# Cadmium-doped crystals compared by density of states near the Fermi level and substitution energy

Collected below are 13 cadmium-doped crystals and their density of states near the Fermi level and substitution energy, each value the result of a PBEsol calculation in SIESTA 5.4.2.

| crystal | crystal structure | defect | DOS within 0.4 eV of the Fermi level (states/eV per atom) | substitution energy (eV) |
|---|---|---|---|---|
| InAuTe2 | R3m | Cd-doped, cell of 28 atoms | 0.24 | -0.537 |
| BaAl4 | I4/mmm | Cd-doped, −1.5% biaxial strain in the (001) plane, cell of 25 atoms | 0.28 | -0.045 |
| ZnCu7 | P2/m | Cd-doped, cell of 32 atoms | 0.29 | 0.734 |
| SnP | rock salt | Cd-doped, cell of 32 atoms | 0.30 | 0.172 |
| LiMg7 | P-6m2 | Cd-doped, +0.5% biaxial strain in the (0001) plane, cell of 24 atoms | 0.37 | -0.270 |
| InHgPt | P3m1 | Cd-doped, cell of 36 atoms | 0.37 | 0.489 |
| CuSe2 | Pnnm | Cd-doped, cell of 24 atoms | 0.43 | -0.517 |
| Li11Mg | P-6m2 | Cd-doped, cell of 48 atoms | 0.44 | -0.618 |
| Pd2Si | I4/mmm | Cd-doped, +1.5% biaxial strain in the (001) plane, cell of 24 atoms | 0.47 | 1.992 |
| Sb2Te3 | C2/m | Cd-doped, cell of 30 atoms | 0.53 | -0.347 |
| CoTe2 | Pnnm | Cd-doped, cell of 24 atoms | 0.70 | 0.843 |
| Cr4AlGaC2 | P-6m2 | Cd-doped, cell of 32 atoms | 0.85 | 0.928 |
| Zr3Ag | P4/mmm | Cd-doped, −1% biaxial strain in the (001) plane, cell of 32 atoms | 1.18 | -0.556 |

Whatever connection there may be between density of states near the Fermi level and substitution energy, it does not show up in these numbers. Cd-doped Pd2Si tops the list for substitution energy with 1.992 eV, while Cd-doped Li11Mg comes last with -0.618 eV.